Transverse speed of sound, longitudinal speed of sound, minimum direct gap and volume per atom for a set of crystals of space group Cmc2_1

Given below are transverse speed of sound, longitudinal speed of sound, minimum direct gap and volume per atom of 10 crystals of space group Cmc2_1, as calculated with PBEsol using VASP 6.6.1.

```
crystal  transverse speed of sound (km/s)  longitudinal speed of sound (km/s)  minimum direct gap (eV)  volume per atom (Å³)
Cs2Te3                               1.32                                 2.3                     0.51                42.594
Cs2Se3                               1.24                                 2.2                     0.84                35.978
Li2PbO3                              1.93                                 3.8                     1.11                12.481
B3AsP2                               6.27                                 9.7                     1.17                12.209
Si2As2O                              2.83                                 4.4                     1.21                19.749
Cs2S3                                1.34                                 2.5                     1.39                33.117
Cu2SiO3                              1.97                                 4.4                     1.50                11.783
Al3As2P                              3.49                                 6.3                     1.90                22.058
Al3PN2                               5.15                                 9.3                     2.48                13.000
Mg3Se2S                              2.31                                 5.0                     2.73                24.865
```

A tendency is seen: as the longitudinal speed of sound rises, the transverse speed of sound mostly rises with it. The trend is not followed by Mg3Se2S and Si2As2O. The longitudinal speed of sound of Mg3Se2S is higher (5.0 km/s, against 4.4 km/s for Si2As2O), while the transverse speed of sound of Mg3Se2S, at 2.31 km/s, is lower than the 2.83 km/s of Si2As2O. No monotonic trend in longitudinal speed of sound is found down the group: Cs2S3 2.5 km/s, Cs2Se3 2.2 km/s, Cs2Te3 2.3 km/s.